The table below lists the formation energy and mean nearest-neighbour distance of 11 crystals of space group Pmm2, all calculated with r2SCAN in VASP 6.6.1.

| crystal | formation energy (eV/atom) | mean nearest-neighbour distance (Å) |
|---|---|---|
| Sr2TiSnO6 | -2.98 | 2.1069 |
| TaWMo2P4 | -0.69 | 2.4636 |
| Zr2TiNbSi8 | -0.55 | 2.5375 |
| SnPbTeS | -0.40 | 2.9236 |
| TiNbV2Si8 | -0.36 | 2.4754 |
| ZrTaMo2Si4 | -0.20 | 2.5413 |
| TaWSiGe | -0.02 | 2.5627 |
| Ge5Sn3 | 0.06 | 2.5604 |
| GaCu6Bi | 0.09 | 2.5503 |
| InNi3Pd3Sn | 0.12 | 2.5159 |
| Si5C3 | 0.50 | 1.9540 |

Knowing the mean nearest-neighbour distance of a crystal in this table tells us little about its formation energy. Of the crystals listed, Si5C3 has the highest formation energy, 0.50 eV/atom, and Sr2TiSnO6 the lowest, -2.98 eV/atom.